The following table gives calculated values for the entropy at 298 K, linear thermal expansion coefficient at 300 K, minimum optical phonon frequency and bulk modulus of 7 crystals with the fluorite structure that contain hydrogen. The calculations were carried out in VASP with PBEsol.

| crystal | entropy at 298 K (J/(K·mol of atoms)) | linear thermal expansion at 300 K (×10⁻⁶/K) | min. optical phonon at Γ (cm⁻¹) | bulk modulus (GPa) |
|---|---|---|---|---|
| CaH2 | 12 | 12.98 | 694.81 | 46.46 |
| SrH2 | 16 | 12.46 | 627.33 | 38.06 |
| BaH2 | 20 | 10.88 | 539.60 | 30.78 |
| ScH2 | 9 | 6.10 | 1024.19 | 102.99 |
| LaH2 | 16 | 5.33 | 839.98 | 67.03 |
| VH2 | 9 | 4.88 | 1209.96 | 190.72 |
| NbH2 | 11 | 4.28 | 1117.54 | 193.00 |

There is a general tendency for the minimum optical phonon frequency to be lower where the entropy at 298 K is higher. The tendency does not hold for every pair. Compare LaH2 and CaH2: LaH2 has the higher entropy at 298 K (16 J/(K·mol of atoms) against 12 J/(K·mol of atoms)), while its minimum optical phonon frequency is higher (839.98 cm⁻¹ against 694.81 cm⁻¹). The series CaH2 12 J/(K·mol of atoms), SrH2 16 J/(K·mol of atoms), BaH2 20 J/(K·mol of atoms) is instructive. Only one element changes, moving down a group of the periodic table, and the entropy at 298 K rises at every step.